For 9 point defects in crystals that contain silicon, the maximum shift of a host atom, defect formation energy, density of states near the Fermi level and outward shift of the neighbours were calculated with r2SCAN, using VASP 6.6.1. The results are given in the following table.

```json
[
  {"crystal": "W3MoSi8", "crystal structure": "Cmmm", "defect": "Mo-on-W antisite (site 1 of 2), cell of 36 atoms", "max. shift of a host atom (Å)": 0.003, "defect formation energy (eV)": -0.48, "DOS within 0.4 eV of the Fermi level (states/eV per atom)": 0.1, "mean outward shift of neighbours (Å)": -0.002},
  {"crystal": "TiPd5Si", "crystal structure": "P4/mmm", "defect": "Pd vacancy (11-fold site), cell of 27 atoms", "max. shift of a host atom (Å)": 0.084, "defect formation energy (eV)": 2.17, "DOS within 0.4 eV of the Fermi level (states/eV per atom)": 0.5, "mean outward shift of neighbours (Å)": -0.041},
  {"crystal": "Si3Ge2Sn3C4", "crystal structure": "Cm", "defect": "Sn vacancy (next to 4 C), cell of 35 atoms", "max. shift of a host atom (Å)": 0.352, "defect formation energy (eV)": 2.49, "DOS within 0.4 eV of the Fermi level (states/eV per atom)": 0.3, "mean outward shift of neighbours (Å)": 0.343},
  {"crystal": "Ta2Si", "crystal structure": "I4/mcm", "defect": "Ta vacancy, cell of 23 atoms", "max. shift of a host atom (Å)": 0.174, "defect formation energy (eV)": 3.18, "DOS within 0.4 eV of the Fermi level (states/eV per atom)": 0.5, "mean outward shift of neighbours (Å)": -0.021},
  {"crystal": "Si2GeC", "crystal structure": "R3m", "defect": "Ge-on-Si antisite (next to 1 C), cell of 28 atoms", "max. shift of a host atom (Å)": 0.055, "defect formation energy (eV)": 0.56, "DOS within 0.4 eV of the Fermi level (states/eV per atom)": 0.1, "mean outward shift of neighbours (Å)": 0.043},
  {"crystal": "Ti2TaNbSi4", "crystal structure": "Pmmm", "defect": "Ta vacancy, cell of 31 atoms", "max. shift of a host atom (Å)": 0.243, "defect formation energy (eV)": 1.90, "DOS within 0.4 eV of the Fermi level (states/eV per atom)": 0.5, "mean outward shift of neighbours (Å)": 0.030},
  {"crystal": "Zr4HfTiSi4", "crystal structure": "P4/m", "defect": "Ti-on-Zr antisite, cell of 30 atoms", "max. shift of a host atom (Å)": 0.067, "defect formation energy (eV)": 0.54, "DOS within 0.4 eV of the Fermi level (states/eV per atom)": 0.8, "mean outward shift of neighbours (Å)": -0.049},
  {"crystal": "Li2Si", "crystal structure": "R-3m", "defect": "Li vacancy (11-fold site), cell of 23 atoms", "max. shift of a host atom (Å)": 0.344, "defect formation energy (eV)": 0.83, "DOS within 0.4 eV of the Fermi level (states/eV per atom)": 0.2, "mean outward shift of neighbours (Å)": -0.074},
  {"crystal": "Si3C", "crystal structure": "P3m1", "defect": "C vacancy (site 1 of 2), cell of 31 atoms", "max. shift of a host atom (Å)": 0.709, "defect formation energy (eV)": 3.42, "DOS within 0.4 eV of the Fermi level (states/eV per atom)": 0.1, "mean outward shift of neighbours (Å)": 0.281}
]
```

The defect formation energy ranged from -0.48 eV for the Mo-on-W antisite in W3MoSi8 to 3.42 eV for the C vacancy in Si3C. In most cases, a higher defect formation energy was accompanied by a larger maximum shift of a host atom. An exception to this tendency was the Pd vacancy in TiPd5Si: its defect formation energy was higher than that of the Li vacancy in Li2Si (2.17 eV against 0.83 eV), yet its maximum shift of a host atom was smaller (0.084 Å against 0.344 Å). The defect energies were calculated for neutral defects, with atoms exchanged against the pure elements.